Calculations with LDA in VASP 6.6.1 provide the maximum atomic spin moments of the 10 crystals that contain tin compiled below. Structural relaxation preceded the calculations and was carried out with PBE. Mean atomic masses were determined from the formulas and are not computed results.

```json
[
  {"crystal": "Cr3SnO8 (Pmmm)", "mean atomic mass (u)": 33.56, "max. spin moment of an atom (μB)": 2.08},
  {"crystal": "Mn2FeSnC (P4/mmm)", "mean atomic mass (u)": 59.29, "max. spin moment of an atom (μB)": 1.08},
  {"crystal": "Co2NiSn2S2 (C2/m)", "mean atomic mass (u)": 68.30, "max. spin moment of an atom (μB)": 0.00},
  {"crystal": "Mn3SnAs (R-3m)", "mean atomic mass (u)": 71.69, "max. spin moment of an atom (μB)": 2.56},
  {"crystal": "Mn3Co3Sn2 (Amm2)", "mean atomic mass (u)": 72.38, "max. spin moment of an atom (μB)": 2.17},
  {"crystal": "TiFeSn (half-Heusler)", "mean atomic mass (u)": 74.14, "max. spin moment of an atom (μB)": 1.13},
  {"crystal": "Ti2FeNiSn2 (P-4m2)", "mean atomic mass (u)": 74.62, "max. spin moment of an atom (μB)": 1.14},
  {"crystal": "Ga2Co3Sn2 (Cm)", "mean atomic mass (u)": 79.09, "max. spin moment of an atom (μB)": 0.71},
  {"crystal": "MnGeSn (P4/nmm)", "mean atomic mass (u)": 82.09, "max. spin moment of an atom (μB)": 2.60},
  {"crystal": "Fe3Co2NiSn6 (Cmmm)", "mean atomic mass (u)": 88.03, "max. spin moment of an atom (μB)": 1.82}
]
```

Among the entries, the largest maximum atomic spin moment belongs to MnGeSn, at 2.60 μB, and the smallest to Co2NiSn2S2, at 0.00 μB. In this set, maximum atomic spin moment and mean atomic mass do not appear to be related in any clear way. A mean maximum atomic spin moment of 2.10 μB is found for the 4 crystals that contain manganese, against 1.15 μB for the rest.